## Calculated ionisation energy, electron affinity and band gap for a set of films with (001) faces

Calculations with BLYP in Quantum ESPRESSO provided the ionisation energy, electron affinity and band gap of the 8 films with (001) faces collected in the following table. Prior to these calculations, the structures were relaxed with PBEsol.

```
crystal,crystal structure,film,ionisation energy (eV),electron affinity (eV),band gap (eV)
HfO2(001),P2_1/c,10.3 Å,6.93,3.08,3.85
Sr3Zn2S5(001),–,"15 Å, Zn at the surface",6.28,6.06,0.22
ScInO3(001),C2/m,13.1 Å,6.28,3.48,2.79
Sr3Cd2S5(001),–,"15 Å, Cd at the surface",5.79,5.38,0.41
Ta3N5(001),Cmcm,15.4 Å,4.52,3.28,1.24
Sr3Pb2S5(001),–,"15 Å, Pb at the surface",4.36,2.92,1.44
SrS(001),–,"15 Å, Sr at the surface",4.30,1.78,2.53
ScAlN2(001),I4_1/amd,8.3 Å,3.57,2.08,1.49
```

Crystals with a larger electron affinity generally have a higher ionisation energy as well, although the relation is not strict. A counterexample is provided by Sr3Cd2S5(001) and HfO2(001). With an electron affinity of 5.38 eV, Sr3Cd2S5(001) exceeds the 3.08 eV of HfO2(001) in this respect, yet its ionisation energy is lower: 5.79 eV, as opposed to 6.93 eV for HfO2(001). The largest electron affinity in the table belongs to Sr3Zn2S5(001), with 6.06 eV. The smallest electron affinity is that of SrS(001), with 1.78 eV.